Outward shift of the neighbours and maximum shift of a host atom for a set of titanium vacancies

Listed are 10 titanium vacancies together with their outward shift of the neighbours and maximum shift of a host atom. The numbers come from calculations with PBEsol, run in the unnamed code.

| crystal | crystal structure | defect | mean outward shift of neighbours (Å) | max. shift of a host atom (Å) |
|---|---|---|---|---|
| Ti2Pt2SiGe | P-4m2 | Ti vacancy (site 1 of 2), −0.75% biaxial strain in the (001) plane, cell of 47 atoms | -0.08 | 0.1 |
| Ti5Ge3N | P6_3/mcm | Ti vacancy (8-fold site), cell of 35 atoms | -0.08 | 0.1 |
| TiNbSi4 | F222 | Ti vacancy, cell of 35 atoms | -0.04 | 0.1 |
| Ti3Ga | P6_3/mmc | Ti vacancy, cell of 23 atoms | -0.04 | 0.2 |
| Ti3Se4 | P6_3/m | Ti vacancy, cell of 27 atoms | -0.03 | 0.1 |
| ThTiB4 | Cmmm | Ti vacancy, cell of 23 atoms | 0.04 | 0.2 |
| TiO | C2/m | Ti vacancy (site 2 of 3), cell of 29 atoms | 0.06 | 0.1 |
| HfTi2VO8 | Pm | Ti vacancy (site 1 of 2), cell of 23 atoms | 0.18 | 0.5 |
| TiNiO3 | R-3 | Ti vacancy, cell of 39 atoms | 0.18 | 0.2 |
| Ti2FeCuO6 | R3 | Ti vacancy (site 1 of 2), cell of 39 atoms | 0.22 | 0.3 |

By and large, the outward shift of the neighbours and the maximum shift of a host atom rise together here: where the outward shift of the neighbours is larger, the maximum shift of a host atom is usually larger too. A case that breaks the pattern is the Ti vacancy in TiO. Its outward shift of the neighbours of 0.06 Å is larger than the -0.04 Å of the Ti vacancy in Ti3Ga, and yet its maximum shift of a host atom, at 0.1 Å, is smaller than the 0.2 Å of the Ti vacancy in Ti3Ga. If you separate out the 4 crystals that contain oxygen, their mean outward shift of the neighbours comes to 0.16 Å. The remaining crystals have a mean of -0.04 Å.